### Computed defect formation energy, density of states near the Fermi level and maximum shift of a host atom for point defects in crystals that contain niobium

Here are defect formation energy, density of states near the Fermi level and maximum shift of a host atom of 7 point defects in crystals that contain niobium. Every number comes from an r2SCAN+D3(BJ) calculation in VASP.

| crystal | crystal structure | defect | defect formation energy (eV) | DOS within 0.4 eV of the Fermi level (states/eV per atom) | max. shift of a host atom (Å) |
|---|---|---|---|---|---|
| NbMoSe2S2 | P3m1 | Nb vacancy, cell of 23 atoms | 4.918 | 0.24 | 0.2 |
| NbBSe | R-3m | B vacancy, cell of 23 atoms | 2.467 | 0.28 | 0.1 |
| NbWSe3S | P3m1 | Nb vacancy, cell of 23 atoms | 5.031 | 0.28 | 0.2 |
| NbMo3S8 | Pmm2 | S vacancy (site 4 of 4), cell of 23 atoms | 3.519 | 0.31 | 0.1 |
| NbW3Se6S2 | P3m1 | W vacancy (site 1 of 3), cell of 35 atoms | 5.203 | 0.41 | 0.1 |
| TiNbS4 | P-6m2 | Nb vacancy, cell of 23 atoms | 6.204 | 0.43 | 0.1 |
| NbWMo2S8 | Pmm2 | Mo vacancy (site 1 of 2), cell of 23 atoms | 6.931 | 0.54 | 0.1 |

There is a positive tendency between defect formation energy and density of states near the Fermi level. Where the defect formation energy is higher, the density of states near the Fermi level is mostly higher too. Compare the Nb vacancy in NbMoSe2S2 with the B vacancy in NbBSe: defect formation energy 4.918 eV against 2.467 eV, so the Nb vacancy in NbMoSe2S2 has the higher defect formation energy. Its density of states near the Fermi level, 0.24 states/eV per atom, is still lower than the 0.28 states/eV per atom of the B vacancy in NbBSe. Splitting the table, the 3 crystals that contain tungsten average 5.722 eV in defect formation energy, against 4.277 eV for all others. The defect formation energy of the Mo vacancy in NbWMo2S8 is the highest in the set (6.931 eV), and that of the B vacancy in NbBSe is the lowest (2.467 eV). All defects are neutral. Energies refer to atoms exchanged with the pure elements.